## Table of band gaps for crystals with the wurtzite structure

We calculate the band gaps of 6 crystals with the wurtzite structure with optB86b-vdW in VASP, and the table below gives the results. We relax the crystal structures with PBEsol before these calculations. We add the mean atomic mass from the formula. It is not a result of the calculations.

| crystal | band gap (eV) | mean atomic mass (u) |
|---|---|---|
| CdTe | 0.723 | 120.0 |
| MnTe | 0.000 | 91.3 |
| SiGe | 0.454 | 50.4 |
| GaN | 1.939 | 41.9 |
| AlP | 1.954 | 29.0 |
| SiC | 2.289 | 20.0 |

The mean atomic mass tends to fall as the band gap rises: where the band gap is larger, the mean atomic mass is mostly lower. CdTe and MnTe go against this tendency: CdTe has the larger band gap (0.723 eV against 0.000 eV), yet its mean atomic mass is higher, 120.0 u against 91.3 u. The band gap is largest for SiC, at 2.289 eV, and smallest for MnTe, at 0.000 eV.